For this part of the work we calculated the mean nearest-neighbour distance, formation energy and density of 12 crystals that contain boron, using LDA as implemented in SIESTA, and the results are collected in the table below.

\begin{tabular}{lrrr}
\hline
crystal & mean nearest-neighbour distance (Å) & formation energy (eV/atom) & density (g/cm³) \\
\hline
NbBO4 (I4\_1/amd) & 1.555 & -3.16 & 5.350 \\
BN (zinc blende) & 1.557 & -1.85 & 3.547 \\
InB3N4 (C2/m) & 1.525 & -1.02 & 4.089 \\
TiBPN (P-6m2) & 1.889 & -0.84 & 3.687 \\
V2B (CdI2 type) & 2.075 & -0.17 & 5.761 \\
Ga2BSbAs2 (P3m1) & 2.286 & -0.06 & 5.607 \\
BSbAsN (R3m) & 2.156 & -0.05 & 5.524 \\
AlIn3B2As6 (Cm) & 2.273 & 0.03 & 5.352 \\
Ga3In4BSb8 (P3m1) & 2.569 & 0.05 & 5.838 \\
InBP2 (R3) & 2.054 & 0.25 & 4.023 \\
InBSb2 (R3) & 2.260 & 0.37 & 6.364 \\
AgSnB (P6\_3/mmc) & 2.474 & 0.82 & 7.677 \\
\hline
\end{tabular}

The highest formation energy in the table belongs to AgSnB (0.82 eV/atom), and the lowest to NbBO4 (-3.16 eV/atom). Looking across the table, the formation energy and the mean nearest-neighbour distance mostly move together, so that a higher formation energy usually comes with a larger mean nearest-neighbour distance. Against this trend, InBP2 combines a higher formation energy than Ga2BSbAs2 (0.25 eV/atom versus -0.06 eV/atom) with a mean nearest-neighbour distance that is smaller (2.054 Å versus 2.286 Å).